To get a feel for how such data can be read, we start from a table of 10 antimony-doped crystals. Their maximum gap near the Fermi level and distance to the site's neighbours were calculated with r2SCAN in the unnamed plane-wave code.

```
crystal      crystal structure                             defect  max. gap near the Fermi level (eV)  mean distance to neighbours (Å)
Bi2S3                        –  Sb-doped, sheet, cell of 30 atoms                                0.89                            3.109
Mg2ZnSe2S               Cmc2_1         Sb-doped, cell of 48 atoms                                1.69                            2.739
Nb2O5                     C2/c         Sb-doped, cell of 42 atoms                                3.11                            1.988
ZnS                     P6_3mc         Sb-doped, cell of 36 atoms                                0.93                            2.761
PbTe                 rock salt         Sb-doped, cell of 32 atoms                                0.87                            3.181
AlN                   wurtzite         Sb-doped, cell of 72 atoms                                2.52                            2.234
Pb6Te2Se3S                P3m1         Sb-doped, cell of 36 atoms                                0.54                            2.973
Sn2Pb4Te5Se               P3m1         Sb-doped, cell of 36 atoms                                0.59                            3.074
ZnO                   wurtzite         Sb-doped, cell of 36 atoms                                1.49                            2.172
TiZnO3                     R-3         Sb-doped, cell of 40 atoms                                3.33                            2.007
```

Of all the crystals listed, Sb-doped TiZnO3 has the largest maximum gap near the Fermi level (3.33 eV) and Sb-doped Pb6Te2Se3S the smallest (0.54 eV). In most cases, the crystal with the larger distance to the site's neighbours of a pair is also the one whose maximum gap near the Fermi level is smaller, so one property tends to fall as the other rises. The comparison of Sb-doped Bi2S3 with Sb-doped Pb6Te2Se3S goes against the trend. Although Sb-doped Bi2S3 has the larger distance to the site's neighbours of the two, 3.109 Å rather than 2.973 Å, its maximum gap near the Fermi level is larger: 0.89 eV against 0.54 eV. If we separate the crystals that contain oxygen from the others, we find a mean maximum gap near the Fermi level of 2.64 eV for these 3 and 1.15 eV for the remaining ones.